# Crystals that contain lanthanum: longitudinal speed of sound, Young's modulus, maximum zone-centre phonon frequency without LO shift and Debye temperature

The table lists the longitudinal speed of sound, Young's modulus, maximum zone-centre phonon frequency without LO shift and Debye temperature of 14 crystals that contain lanthanum, calculated with PET-OMat-S+D3(BJ) in UPET. Not every crystal listed here is known to be possible to make, and some exist only as calculations.

```
crystal               longitudinal speed of sound (km/s)  Young's modulus (GPa)  max. phonon at Γ, no LO shift (cm⁻¹)  elastic Debye temperature (K)
LaAgSe2 (P2_12_12_1)                                3.44                     51                                213.07                          195.3
LaInSe3 (Pnma)                                      3.57                     53                                201.11                          199.8
RbKLa2Se4 (C2/m)                                    3.65                     50                                166.34                          216.7
La2Se2S (P-6m2)                                     3.77                     31                                322.44                          162.8
LaYSe3 (Pnma)                                       3.97                     62                                211.09                          225.6
KLaBrN (R3m)                                        4.01                     54                                375.56                          244.1
LaScSe3 (Pnma)                                      4.32                     78                                269.82                          263.4
RbKLa2S4 (C2/m)                                     4.32                     58                                252.93                          266.5
LaClO (P4/nmm)                                      4.74                     92                                456.45                          314.6
LaScB2S6 (R-3)                                      5.16                     32                                827.63                          233.6
LaFe2BiO6 (R3)                                      5.50                    174                                671.74                          433.2
LaScO3 (P-6m2)                                      6.18                     96                                655.06                          370.3
NaLaMgMoO6 (F-43m)                                  6.22                    119                                851.56                          423.0
LaSc6InN8 (C2/m)                                    7.88                    282                                623.90                          660.0
```

The maximum zone-centre phonon frequency without LO shift and the longitudinal speed of sound tend to rise together: where the maximum zone-centre phonon frequency without LO shift is higher, the longitudinal speed of sound is usually higher. LaScB2S6 and LaSc6InN8 break the pattern. LaScB2S6 has the higher maximum zone-centre phonon frequency without LO shift, 827.63 cm⁻¹ to 623.90 cm⁻¹, but its longitudinal speed of sound is lower, 5.16 km/s to 7.88 km/s. A further case is LaAgSe2 against RbKLa2Se4: maximum zone-centre phonon frequency without LO shift of 213.07 cm⁻¹ for LaAgSe2 and 166.34 cm⁻¹ for RbKLa2Se4, so LaAgSe2 has the higher maximum zone-centre phonon frequency without LO shift, whereas the longitudinal speed of sound of LaAgSe2 is lower (3.44 km/s against 3.65 km/s). Among the 6 crystals that contain selenium, the maximum zone-centre phonon frequency without LO shift averages 230.65 cm⁻¹. The other crystals average 589.35 cm⁻¹. At the two ends of the maximum zone-centre phonon frequency without LO shift range are NaLaMgMoO6, with 851.56 cm⁻¹, and RbKLa2Se4, with 166.34 cm⁻¹.